Below are the elastic constant C12, elastic constant C11 and shear modulus of 15 crystals of two elements. All values were calculated with PET-OMat-S in UPET.

| crystal | structure | C12 (GPa) | C11 (GPa) | shear modulus (GPa) |
|---|---|---|---|---|
| MgO | wurtzite | 90 | 184.39 | 46.7 |
| Nb3Bi | Pm-3n | 109 | 215.64 | 37.5 |
| MnCo2 | cubic Laves | 137 | 196.58 | 51.4 |
| ZrHf | WC type | 63 | 161.94 | 48.0 |
| NiIr5 | P-6m2 | 208 | 530.46 | 118.8 |
| CdAu5 | F-43m | 102 | 124.29 | 17.5 |
| PtSi4 | P4/nbm | 74 | 197.22 | 40.0 |
| FePd | WC type | 132 | 238.00 | 60.1 |
| Y3Pt4 | R-3 | 94 | 140.37 | 28.4 |
| FeNi9 | P-6m2 | 137 | 303.06 | 78.3 |
| InCo | CsCl type | 106 | 151.01 | 45.3 |
| Si5Ge | I-4m2 | 26 | 169.26 | 58.2 |
| CoCu3 | Cu3Au type | 134 | 182.17 | 52.4 |
| EuB6 | Pm-3m | 15 | 410.90 | 86.9 |
| ThCo2 | P6/mmm | 110 | 183.23 | 30.6 |

A higher elastic constant C11 tended to go with a higher shear modulus. A counterexample was Nb3Bi compared with Si5Ge. Its elastic constant C11 of 215.64 GPa exceeded the 169.26 GPa of Si5Ge, but its shear modulus of 37.5 GPa was lower than the 58.2 GPa of Si5Ge.

The tendency also failed for PtSi4 and CoCu3. Here PtSi4 was the crystal with the higher elastic constant C11, 197.22 GPa compared with 182.17 GPa, and still its shear modulus was lower than that of CoCu3: 40.0 GPa against 52.4 GPa. The lowest shear modulus in the table belonged to CdAu5 (17.5 GPa), the highest to NiIr5 (118.8 GPa).